The change in volume per atom and density of states near the Fermi level of point defects in crystals that contain carbon

The table below gives the change in volume per atom and density of states near the Fermi level of 6 point defects in crystals that contain carbon, calculated with PBE in SIESTA 5.4.2.

| crystal | crystal structure | defect | change in volume (%) | DOS within 0.4 eV of the Fermi level (states/eV per atom) |
|---|---|---|---|---|
| VMoC | I-4m2 | 25% W | 0.07 | 0.7 |
| WSiC2 | P6_3mc | 25% Bi | 10.31 | 0.3 |
| Ti2AlC | P6_3/mmc | 12.5% Zn | 0.03 | 0.4 |
| Zr2Hf3C5 | R-3m | 6.67% P | 2.66 | 0.2 |
| TaSiC2 | P6_3mc | 12.5% Sb | 1.14 | 0.4 |
| HfNbCN | R3m | 25% Zr | 0.36 | 0.3 |

The density of states near the Fermi level runs from 0.2 states/eV per atom for Zr2Hf3C5 with 6.67% P up to 0.7 states/eV per atom for VMoC with 25% W. In most cases, going to a crystal with a larger change in volume per atom brings a lower density of states near the Fermi level. The tendency does not hold everywhere. Take VMoC with 25% W and Ti2AlC with 12.5% Zn: VMoC with 25% W has the larger change in volume per atom, 0.07 % against 0.03 %, but its density of states near the Fermi level of 0.7 states/eV per atom is higher than the 0.4 states/eV per atom of Ti2AlC with 12.5% Zn.